What follows is a table of 7 crystals of space group I-4 that contain arsenic. The mean nearest-neighbour distance, formation energy and density in it were calculated at the MACE-MPA-0 level with MACE 0.3.16. The mean atomic mass is listed for reference. It is fixed by the composition, not computed.

```
crystal      mean nearest-neighbour distance (Å)  formation energy (eV/atom)  mean atomic mass (u)  density (g/cm³)
Ga4InAs5                                   2.509                      −0.319                 76.83            5.133
Al2AsPO8                                   1.644                      −2.498                 23.99            2.357
MgCdGe2As4                                 2.524                      −0.183                 72.71            4.645
Al5AsP4                                    2.385                      −0.605                 33.37            2.619
Al5Sb4As                                   2.588                      −0.214                 69.69            4.071
BeCdSnPbAs4                                2.437                      −0.061                 93.38            5.867
AlAsO4                                     1.718                      −2.158                 27.65            2.608
```

In this set, BeCdSnPbAs4 has the highest formation energy, −0.061 eV/atom, and Al2AsPO8 the lowest, −2.498 eV/atom. Density and formation energy broadly move in the same direction in this set: a higher density tends to come with a higher formation energy. Compare Ga4InAs5 with MgCdGe2As4. Although Ga4InAs5 has the higher density, 5.133 g/cm³ against 4.645 g/cm³, its formation energy of −0.319 eV/atom is lower than that of MgCdGe2As4, −0.183 eV/atom. The density hardly separates Al5AsP4 (2.619 g/cm³) from AlAsO4 (2.608 g/cm³), but the formation energy does: −0.605 eV/atom for the first and −2.158 eV/atom for the second.